Below are 10 crystals of two elements. Their band gaps come from calculations with PBE+D3 in CP2K 2026.2. The structures used here come from an earlier relaxation with PBE. The mean atomic mass is fixed by the formula. The calculations do not change it.

```
crystal           mean atomic mass (u)  band gap (eV)
Bi3Sb5 (R3m)                     154.5            0.0
KAu2 (P6_3/mmc)                  144.3            0.0
Ba5Al9 (R-3m)                     66.4            0.0
LuH2 (fluorite)                   59.0            0.0
GaP (wurtzite)                    50.3            1.3
ZnS (P6_3mc)                      48.7            2.0
SrSi2 (I4_1/amd)                  47.9            0.0
Ge3N4 (P6_3/m)                    39.1            1.8
SiO2 (Pna2_1)                     20.0            6.3
Li3P (P6_3/mmc)                   12.9            0.8
```

The mean atomic mass and the band gap tend to move in opposite directions. A crystal with a higher mean atomic mass usually has a smaller band gap. An exception is ZnS. Its mean atomic mass is higher than that of Li3P, at 48.7 u against 12.9 u. Its band gap is larger, though, at 2.0 eV against 0.8 eV. GaP and SrSi2 are also an exception. GaP has the higher mean atomic mass (50.3 u against 47.9 u), but its band gap is larger (1.3 eV against 0.0 eV). With PBE+D3, the calculated band gap is usually smaller than the measured one.